The density and volume per atom of crystals of the Cu3Au type

Calculations with SevenNet-l3i5, run in SevenNet, supply the density and volume per atom of the 13 crystals of the Cu3Au type in the table. The formula alone determines the mean atomic mass, so this column is not a calculated result.

```
crystal  mean atomic mass (u)  density (g/cm³)  volume per atom (Å³)
AlNi3                    50.8            7.494                  11.2
AlCo3                    50.9            7.418                  11.4
GaNi3                    61.5            8.925                  11.4
Ni3Ge                    62.2            9.100                  11.3
AlPd3                    86.6            9.576                  15.0
Fe3Pt                    90.7           11.516                  13.1
GaPd3                    97.2           10.645                  15.2
Pd3Sn                   109.5           10.982                  16.6
La3Al                   110.9            5.979                  30.8
NiPt3                   161.0           18.332                  14.6
CuPt3                   162.2           18.133                  14.9
GaPt3                   163.7           17.705                  15.4
YPt3                    168.5           15.897                  17.6
```

At the top of the range in volume per atom stands La3Al with 30.8 Å³. At the bottom stands AlNi3 with 11.2 Å³. On the whole, the volume per atom grows with the mean atomic mass: where the mean atomic mass is higher, the volume per atom is mostly larger too. Compare NiPt3 with GaPd3: the mean atomic mass of NiPt3, 161.0 u, exceeds that of GaPd3, 97.2 u, yet the volume per atom of NiPt3, 14.6 Å³, is smaller than the 15.2 Å³ of GaPd3. A further exception involves CuPt3 and Pd3Sn. The mean atomic mass of CuPt3 is higher than that of Pd3Sn (162.2 u versus 109.5 u), but the volume per atom of CuPt3, at 14.9 Å³, is smaller than the 16.6 Å³ of Pd3Sn. The 4 crystals that contain nickel have a mean volume per atom of 12.1 Å³, the others one of 16.7 Å³. The volume per atom climbs step by step as one element descends its group: GaNi3 11.4 Å³, GaPd3 15.2 Å³, GaPt3 15.4 Å³. For Pd3Sn the mean atomic mass is 109.5 u and for La3Al it is 110.9 u, almost the same, but the volume per atom reaches 16.6 Å³ and 30.8 Å³ respectively.